## Calculated maximum zone-centre phonon frequency without LO shift, minimum optical phonon frequency and density for elemental crystals

We run r2SCAN+rVV10 calculations in VASP on 7 elemental crystals and collect their maximum zone-centre phonon frequency without LO shift, minimum optical phonon frequency and density in the table below.

```
crystal	structure	max. phonon at Γ, no LO shift (cm⁻¹)	min. optical phonon at Γ (cm⁻¹)	density (g/cm³)
Be	hcp	717.3	475.39	1.9
As	R-3m	261.0	195.17	5.7
S	P3_221	482.2	121.89	2.2
Te	P3_121	136.9	87.87	6.2
Te	P3_221	137.2	87.73	6.2
Zr	hcp	143.7	87.57	6.5
Yb	hcp	79.3	30.43	7.3
```

Density and minimum optical phonon frequency tend to pull in opposite directions here: a higher density usually comes with a lower minimum optical phonon frequency. One exception shows up with As and S: As has the higher density (5.7 g/cm³ against 2.2 g/cm³), and still its minimum optical phonon frequency is higher, 195.17 cm⁻¹ against 121.89 cm⁻¹. The density runs from 1.9 g/cm³ for Be up to 7.3 g/cm³ for Yb.